### Minimum direct gap, shear modulus and elastic constant C12 of crystals of three elements

The following minimum direct gap, shear modulus and elastic constant C12 values were obtained from VASP calculations with LDA. The set comprised 7 crystals of three elements.

\begin{tabular}{lrrrr}
\hline
crystal & structure & minimum direct gap (eV) & shear modulus (GPa) & C12 (GPa) \\
\hline
Cu5AgCl6 & P3m1 & 0.367 & 10.3 & 56.64 \\
TiSnS4 & I-4 & 1.113 & 12.8 & 11.59 \\
InTlSe2 & I4/mcm & 0.212 & 16.8 & 21.43 \\
BaCa2As2 & P-3m1 & 1.294 & 22.7 & 33.70 \\
Sn4SeS7 & R3m & 0.722 & 27.8 & 24.55 \\
TaAlO4 & I-4m2 & 2.432 & 74.1 & 125.16 \\
GaInO3 & R3c & 1.985 & 82.0 & 173.01 \\
\hline
\end{tabular}

- Crystals with a larger minimum direct gap generally had a higher shear modulus as well.
- Against the tendency, Cu5AgCl6 shows a larger minimum direct gap than InTlSe2 (0.367 eV vs. 0.212 eV), while its shear modulus is lower (10.3 GPa vs. 16.8 GPa).
- The upper end of the shear modulus range was 82.0 GPa, for GaInO3. The lower end was 10.3 GPa, for Cu5AgCl6.